# Calculated density, formation energy and mean nearest-neighbour distance in crystals of space group Pm that contain sulfur

Calculations with PET-MAD-S 1.6+D3(BJ) in UPET gave density, formation energy and mean nearest-neighbour distance for 10 crystals of space group Pm that contain sulfur. The table collects the results. The mean atomic mass is taken from the formula, not from the calculations.

| crystal | density (g/cm³) | formation energy (eV/atom) | mean nearest-neighbour distance (Å) | mean atomic mass (u) |
|---|---|---|---|---|
| Bi2Sb2Te2SeS3 | 6.407 | −0.284 | 2.79 | 109.18 |
| As4Se3SI4 | 5.187 | −0.307 | 2.58 | 89.69 |
| Sb4Se3SI4 | 5.556 | −0.496 | 2.77 | 105.30 |
| Bi4Se3SI4 | 6.855 | −0.633 | 2.87 | 134.37 |
| In8Te2Se3S3 | 5.254 | −0.636 | 2.61 | 94.18 |
| Cd3HgSeS3 | 5.694 | −0.677 | 2.55 | 89.12 |
| Zn4Se3S | 5.100 | −0.897 | 2.38 | 66.31 |
| Mg4TeSeS2 | 2.982 | −1.458 | 2.50 | 45.99 |
| Zr3HfSe6S2 | 5.532 | −1.648 | 2.62 | 82.51 |
| ZrHf3Se2S6 | 5.839 | −1.812 | 2.56 | 81.42 |

The formation energy ranges from −1.812 eV/atom for ZrHf3Se2S6 to −0.284 eV/atom for Bi2Sb2Te2SeS3. Where the formation energy is higher, the mean atomic mass is usually higher too. One exception is As4Se3SI4. Its formation energy of −0.307 eV/atom exceeds the −0.633 eV/atom of Bi4Se3SI4. Its mean atomic mass, 89.69 u, is nevertheless lower than the 134.37 u of Bi4Se3SI4. Zn4Se3S and Zr3HfSe6S2 form another exception. Zn4Se3S has the higher formation energy of the two, at −0.897 eV/atom against −1.648 eV/atom. Its mean atomic mass, however, is lower than that of Zr3HfSe6S2, at 66.31 u against 82.51 u. Split the table by whether the crystals contain iodine. The 3 that do have a mean formation energy of −0.479 eV/atom. The others have a mean of −1.059 eV/atom. One element moves down its group in As4Se3SI4 −0.307 eV/atom, Sb4Se3SI4 −0.496 eV/atom, Bi4Se3SI4 −0.633 eV/atom. The formation energy declines at every step.